All 9 silicon vacancies in the table were run with PBE in the unnamed code, and the columns give outward shift of the neighbours, defect formation energy, maximum shift of a host atom and density of states near the Fermi level.

| crystal | crystal structure | defect | mean outward shift of neighbours (Å) | defect formation energy (eV) | max. shift of a host atom (Å) | DOS within 0.4 eV of the Fermi level (states/eV per atom) |
|---|---|---|---|---|---|---|
| Si5Ge3SnC3 | Cm | Si vacancy (site 1 of 5), cell of 23 atoms | 0.180 | 1.9 | 0.83 | 0.18 |
| Si3Ge3Sn2C2 | P1 | Si vacancy (site 2 of 3), cell of 29 atoms | 0.131 | 2.5 | 0.55 | 0.24 |
| LiRh2Si2 | P4/mbm | Si vacancy, cell of 29 atoms | -0.083 | 1.0 | 0.48 | 0.27 |
| Si4Ge3Sn | P3m1 | Si vacancy (next to 4 Ge), cell of 31 atoms | -0.151 | 1.9 | 0.31 | 0.17 |
| W2Si3Ge | Amm2 | Si vacancy (next to 3 Ge, 2 Si and 5 W), cell of 35 atoms | -0.035 | 1.9 | 0.20 | 0.30 |
| Co4NiSi10 | C2/m | Si vacancy (site 5 of 5), cell of 29 atoms | -0.110 | 2.2 | 0.17 | 0.34 |
| TaNbMoSi6 | P2 | Si vacancy (next to 1 Mo, 1 Nb, 9 Si and 3 Ta), cell of 35 atoms | -0.038 | 2.0 | 0.16 | 0.35 |
| TaW3Si8 | I4/mmm | Si vacancy (next to 5 Si, 2 Ta and 3 W), cell of 23 atoms | -0.017 | 2.6 | 0.11 | 0.36 |
| CoNiSi4 | R-3m | Si vacancy (next to 1 Co and 3 Ni), cell of 35 atoms | -0.048 | 1.8 | 0.07 | 0.30 |

- Of all entries, the Si vacancy in Si5Ge3SnC3 shows the largest maximum shift of a host atom, 0.83 Å, and the Si vacancy in CoNiSi4 the smallest, 0.07 Å.
- Crystals with a larger maximum shift of a host atom mostly have a lower density of states near the Fermi level, though not in every case.
- An exception shows up with the Si vacancy in Si3Ge3Sn2C2, whose maximum shift of a host atom of 0.55 Å is larger than that of the Si vacancy in Si4Ge3Sn (0.31 Å). Its density of states near the Fermi level, 0.24 states/eV per atom, is nonetheless higher than the 0.17 states/eV per atom of the Si vacancy in Si4Ge3Sn.
- Another case that goes against the trend is the Si vacancy in TaNbMoSi6 versus the Si vacancy in CoNiSi4. The Si vacancy in TaNbMoSi6 has the larger maximum shift of a host atom (0.16 Å against 0.07 Å), yet its density of states near the Fermi level of 0.35 states/eV per atom is higher than the 0.30 states/eV per atom of the Si vacancy in CoNiSi4.
- Splitting the table, the 3 crystals that contain tin average 0.56 Å in maximum shift of a host atom, and the others 0.20 Å.